Here we have calculated the minimum direct gaps for 12 crystals of space group Fd-3m, using PBE as the method and FLEUR MaX-R8.1 as the program, and collected the results in a table. For these calculations we started from crystal structures that had been relaxed with PBEsol. We should keep in mind that the mean atomic mass is fixed by the formula and is therefore not a calculated result.

| crystal | minimum direct gap (eV) | mean atomic mass (u) |
|---|---|---|
| Zr3N4 | 0.75 | 47 |
| Hf3N4 | 1.02 | 84 |
| In2Ge2O7 | 1.46 | 44 |
| Lu2Ti2O7 | 2.55 | 51 |
| Lu2Sn2O7 | 2.82 | 64 |
| KAlO2 | 3.02 | 25 |
| Y2Hf2O7 | 3.19 | 59 |
| TiO2 | 3.34 | 27 |
| Si3N4 | 3.44 | 20 |
| RbAlO2 | 3.51 | 36 |
| La2Hf2O7 | 4.33 | 68 |
| CsAlO2 | 4.55 | 48 |

If we compare the mean atomic mass with the minimum direct gap, no clear pattern appears in these data. If we sort the table by minimum direct gap, CsAlO2 comes out on top with 4.55 eV, and Zr3N4 sits at the bottom with 0.75 eV.